Worked example: density of states near the Fermi level and maximum atomic spin moment of crystals of space group Pmmm

We start from 16 crystals of space group Pmmm. For each of them the table gives the density of states near the Fermi level and maximum atomic spin moment, calculated at the PW91 level with SIESTA 5.4.2. The structures used here were not relaxed with the same method: they had been relaxed with PBEsol beforehand.

| crystal | DOS within 0.2 eV of the Fermi level (states/eV per atom) | max. spin moment of an atom (μB) |
|---|---|---|
| FeCoNi2 | 0.81 | 2.72 |
| Fe2PdPt | 0.64 | 2.94 |
| Fe2CoNi4Pd | 0.60 | 2.84 |
| MnFe2CoNi4 | 0.69 | 3.20 |
| FeCoNiPd | 0.72 | 2.87 |
| Fe2CoNi | 0.93 | 2.56 |
| MnFeCoNi | 1.32 | 1.82 |
| Co3Cu | 1.09 | 1.65 |
| Fe2NiPt | 0.60 | 2.75 |
| Co3Ag | 1.09 | 1.70 |
| FeCoNiPt | 0.68 | 2.87 |
| Fe2CoPt | 0.99 | 2.74 |
| CoNiPt2 | 1.12 | 1.93 |
| Co3Pd | 0.99 | 1.79 |
| Mn2CoNi | 1.28 | 1.20 |
| Fe2CoNi4Pt | 0.59 | 2.84 |

Of the crystals in the table, MnFeCoNi has the highest density of states near the Fermi level, 1.32 states/eV per atom, and Fe2CoNi4Pt has the lowest, 0.59 states/eV per atom. Compare the maximum atomic spin moment with the density of states near the Fermi level: where the first is larger, the second is usually lower. MnFe2CoNi4 and Fe2CoNi4Pt go against this. The maximum atomic spin moment is larger for MnFe2CoNi4 (3.20 μB) than for Fe2CoNi4Pt (2.84 μB), whereas the density of states near the Fermi level of MnFe2CoNi4, 0.69 states/eV per atom, is higher than that of Fe2CoNi4Pt, 0.59 states/eV per atom. A second exception is FeCoNiPd compared with Fe2NiPt: the maximum atomic spin moment of FeCoNiPd is larger (2.87 μB against 2.75 μB), yet its density of states near the Fermi level is higher (0.72 states/eV per atom against 0.60 states/eV per atom). Although MnFeCoNi and Co3Pd agree closely in maximum atomic spin moment (1.82 μB and 1.79 μB), the density of states near the Fermi level of MnFeCoNi is 1.32 states/eV per atom and that of Co3Pd is 0.99 states/eV per atom.